Here are the calculated density and volume per atom for 15 crystals of space group Cm, obtained with PBE in CP2K.

| crystal | density (g/cm³) | volume per atom (Å³) |
|---|---|---|
| Cd5Te2Se2S | 5.286 | 31.64 |
| Sn2Sb2Se5 | 5.429 | 29.77 |
| Al3In2Sb2As3 | 4.523 | 28.60 |
| AlGaInAs3 | 4.699 | 25.70 |
| Ge2TeS | 5.040 | 25.12 |
| CuAgGeSe3 | 5.375 | 24.76 |
| GaInP2 | 4.312 | 23.73 |
| Cu2AuAsSe3S | 6.018 | 23.04 |
| AlGa2P3 | 3.417 | 21.00 |
| Si7GeSn2C2 | 3.768 | 19.49 |
| GeSn6C5 | 6.294 | 18.58 |
| BaSrTiPbO6 | 6.707 | 14.26 |
| NiH4BrClO2 | 2.827 | 13.71 |
| YScGa4N6 | 5.196 | 13.23 |
| AlBN2 | 3.096 | 8.82 |

- For this set, the density and the volume per atom appear unrelated.
- For reference, the density in g/cm³ is 1.6605 times the mean atomic mass in u over the volume per atom in Å³.
- The density is highest for BaSrTiPbO6 (6.707 g/cm³) and lowest for NiH4BrClO2 (2.827 g/cm³).
- Averaged over the 4 crystals that contain aluminium, the density is 3.934 g/cm³, against 5.114 g/cm³ for the rest.

These results say nothing about whether every crystal here can be made, and some exist only on paper.